## Volume per atom and density of crystals that contain iodine

Below are 8 crystals that contain iodine. The columns give their volume per atom and density. These values come from MACE-MPA-0 calculations in MACE. The mean atomic mass is not a calculated result. It follows from the formula.

\begin{tabular}{lrrr}
\hline
crystal & volume per atom (Å³) & mean atomic mass (u) & density (g/cm³) \\
\hline
CsSrI3 (Cm) & 54.801 & 120.25 & 3.64 \\
K2ICl (R-3m) & 38.844 & 60.14 & 2.57 \\
KCdI3 (cubic perovskite) & 43.027 & 106.44 & 4.11 \\
K2Na2I2O (I4/mmm) & 32.079 & 56.28 & 2.91 \\
KPb2IO6 (Fm-3m) & 16.032 & 67.64 & 7.01 \\
Pd8SbI (P-4) & 17.813 & 110.00 & 10.25 \\
TlI (rock salt) & 45.529 & 165.64 & 6.04 \\
NaCuHgI4 (P222) & 41.474 & 113.53 & 4.55 \\
\hline
\end{tabular}

The largest volume per atom belongs to CsSrI3, with 54.801 Å³. The smallest belongs to KPb2IO6, with 16.032 Å³. Crystals with a larger volume per atom mostly have a higher mean atomic mass as well. This is a tendency, not a strict rule. Compare K2ICl with Pd8SbI. The volume per atom is larger for K2ICl, at 38.844 Å³ against 17.813 Å³. The mean atomic mass of K2ICl, 60.14 u, is nevertheless lower than that of Pd8SbI, 110.00 u. Compare also K2Na2I2O with KPb2IO6. The volume per atom is larger for K2Na2I2O, at 32.079 Å³ against 16.032 Å³. The mean atomic mass does not follow. For K2Na2I2O it is 56.28 u, and for KPb2IO6 it is 67.64 u, so it is lower for K2Na2I2O.